Results for crystals of space group I4_1/amd: volume per atom, density and band gap

Using vdW-DF-C09 in SIESTA 5.4.2, we calculate the volume per atom, density and band gap for each of 9 crystals of space group I4_1/amd. The table shows the values.

```
crystal  volume per atom (Å³)  density (g/cm³)  band gap (eV)
HfO2                     13.9              8.4           4.30
SnO2                     14.4              5.8           0.89
CaCu2O2                  12.8              5.2           1.35
ZrO2                     14.3              4.8           3.76
ZrSiO4                   11.0              4.6           4.62
LuAsS4                   23.6              4.4           0.00
LuVS4                    22.5              4.3           0.46
TiO2                     11.4              3.9           2.02
CaSi2                    20.3              2.6           0.00
```

Going down the group in the series TiO2 2.02 eV, ZrO2 3.76 eV, HfO2 4.30 eV, the band gap increases at every step. In most cases, a larger band gap goes with a smaller volume per atom. The tendency does not hold for HfO2 and TiO2. Although HfO2 has the larger band gap of the two, 4.30 eV against 2.02 eV, its volume per atom of 13.9 Å³ is larger than the 11.4 Å³ of TiO2. Among the crystals that contain oxygen, 6 in all, the mean band gap is 2.82 eV. For the rest it is 0.15 eV.